What follows are calculated band gaps for 6 crystals of space group Pmn2_1 that contain oxygen. I did the calculations in VASP at the PBEsol level. Before these calculations I had relaxed the crystal structures with PBE. The column with the mean atomic mass is taken from the formula, not from the calculations.

| crystal | mean atomic mass (u) | band gap (eV) |
|---|---|---|
| NbVO5 | 31.98 | 1.813 |
| SrIr2PbO6 | 77.53 | 0.000 |
| SrSn2PbO6 | 62.82 | 1.194 |
| SrRu2PbO6 | 59.30 | 0.000 |
| ZrTiO4 | 33.85 | 3.210 |
| TaNbO5 | 50.55 | 2.124 |

I averaged the band gap separately: 0.398 eV for the 3 crystals that contain lead, and 2.382 eV for the rest. There is a loose tendency for crystals with a larger band gap to have a lower mean atomic mass. An exception I noticed is SrSn2PbO6: its band gap of 1.194 eV is above the 0.000 eV of SrRu2PbO6, but its mean atomic mass, 62.82 u, is higher than the 59.30 u I get for SrRu2PbO6.

Band gaps calculated with PBEsol are usually smaller than measured ones. I should add that these calculations say nothing about whether every one of these crystals can be made. Some are known only on paper.